# Results for crystals that contain cobalt: volume per atom, density of states near the Fermi level and formation energy

This table collects calculated volume per atom, density of states near the Fermi level and formation energy for 8 crystals that contain cobalt, obtained with r2SCAN in VASP 6.6.1.

| crystal | structure | volume per atom (Å³) | DOS within 0.2 eV of the Fermi level (states/eV per atom) | formation energy (eV/atom) |
|---|---|---|---|---|
| CoNi2Si6 | Immm | 12.68 | 0.12 | -0.417 |
| Co2NiSi6 | I4/mmm | 12.59 | 0.23 | -0.430 |
| CoNi3Si3Ge | Pm | 12.14 | 0.27 | -0.403 |
| CoNiSn8 | C222 | 22.74 | 0.40 | 0.031 |
| AlCoCuRu | P4mm | 12.27 | 0.74 | -0.095 |
| Nb3Co3Si2GeSn | Pm | 15.46 | 0.78 | -0.233 |
| InCo2 | P6_3/mmc | 14.41 | 0.92 | 0.313 |
| AlCoAg | half-Heusler | 17.36 | 0.95 | 0.524 |

The density of states near the Fermi level ranges from 0.12 states/eV per atom for CoNi2Si6 to 0.95 states/eV per atom for AlCoAg. As a tendency, the density of states near the Fermi level grows with the formation energy across these crystals. Against this tendency, CoNiSn8 combines a higher formation energy than Nb3Co3Si2GeSn (0.031 eV/atom against -0.233 eV/atom) with a density of states near the Fermi level that is lower (0.40 states/eV per atom against 0.78 states/eV per atom). The mean density of states near the Fermi level is 0.26 states/eV per atom among the 4 crystals that contain nickel and 0.85 states/eV per atom among the others.